### Data set: lattice parameter b and mean nearest-neighbour distance of crystals of space group Pmmm

The table below gives calculated lattice parameter b and mean nearest-neighbour distance for 13 crystals of space group Pmmm, obtained with PET-OMat-S+D3(BJ) as implemented in UPET 0.3.1. The column giving mean atomic mass is obtained from each formula and is not an outcome of the calculations.

```
crystal       b (Å)  mean atomic mass (u)  mean nearest-neighbour distance (Å)
Rb2SrSnIBr5    6.15                  90.4                               3.1567
Rb2GeSnIBr5    5.85                  88.9                               3.0502
Rb2CaSnIBr5    5.97                  85.6                               3.1072
KAgBr2         6.26                  76.7                               2.9463
BaSrZrHfO6     5.89                  59.1                               2.2474
Ca6As2Br3Cl3   5.85                  52.6                               2.8735
BaSrTiSnO6     5.70                  48.8                               2.1614
SiGeSn2O8      6.45                  38.8                               1.9145
ZrGe3O8        6.47                  36.4                               1.9243
Sc6AlInN8      6.29                  32.7                               2.1734
ZrTi3O8        6.61                  30.2                               1.9758
ZrSi3O8        6.25                  25.3                               1.8132
Mg3ZnO4        4.23                  25.3                               2.1068
```

- Crystals with a higher mean atomic mass generally also have a larger mean nearest-neighbour distance, although the pattern is not without exceptions.
- SiGeSn2O8 and Mg3ZnO4 go against this tendency. The mean atomic mass of SiGeSn2O8 is higher (38.8 u compared with 25.3 u), but its mean nearest-neighbour distance, at 1.9145 Å, is smaller than the 2.1068 Å of Mg3ZnO4.
- Across the set, mean nearest-neighbour distance ranges from 1.8132 Å for ZrSi3O8 to 3.1567 Å for Rb2SrSnIBr5.